Crystals that contain nitrogen: band gap and electronic permittivity from calculations

What you see in the table are the band gap and electronic permittivity of 12 crystals that contain nitrogen, calculated with r2SCAN+D3(BJ) using the unnamed code. One thing to keep in mind is that the structures were relaxed with r2SCAN before these calculations were done. The column with the mean atomic mass needs no calculation at all. You can read it off the formula.

\begin{tabular}{lrrrr}
\hline
crystal & structure & band gap (eV) & electronic relative permittivity & mean atomic mass (u) \\
\hline
Si2N2O & Cmc2\_1 & 5.61 & 3.19 & 20.04 \\
Si3GeN4O2 & P1 & 4.89 & 3.34 & 24.49 \\
SiGeN2O & P2\_1 & 4.47 & 3.48 & 28.95 \\
SiGe3N4O2 & P1 & 3.91 & 3.65 & 33.40 \\
ScAl2GaN4 & Pm & 3.72 & 5.11 & 28.08 \\
Ge2N2O & Cmc2\_1 & 3.39 & 3.83 & 37.85 \\
TiGe3N4O2 & P1 & 3.30 & 4.22 & 35.38 \\
TiGeN2O & Cc & 2.97 & 4.58 & 32.90 \\
Ti3GeN4O2 & P1 & 2.65 & 5.08 & 30.43 \\
Ti2N2O & Cmc2\_1 & 2.44 & 5.52 & 27.95 \\
YScAlGaN4 & Pm & 2.23 & 5.76 & 35.82 \\
Y2ScGaN4 & Pm & 2.01 & 6.31 & 43.56 \\
\hline
\end{tabular}

If you sort by band gap, the electronic permittivity tends to drop as you go along. It is a tendency, not a strict rule. Not every pair fits. For ScAl2GaN4 the band gap is 3.72 eV and for TiGe3N4O2 it is 3.30 eV, so ScAl2GaN4 is ahead there. Its electronic permittivity, however, is higher: 5.11 for ScAl2GaN4, 4.22 for TiGe3N4O2.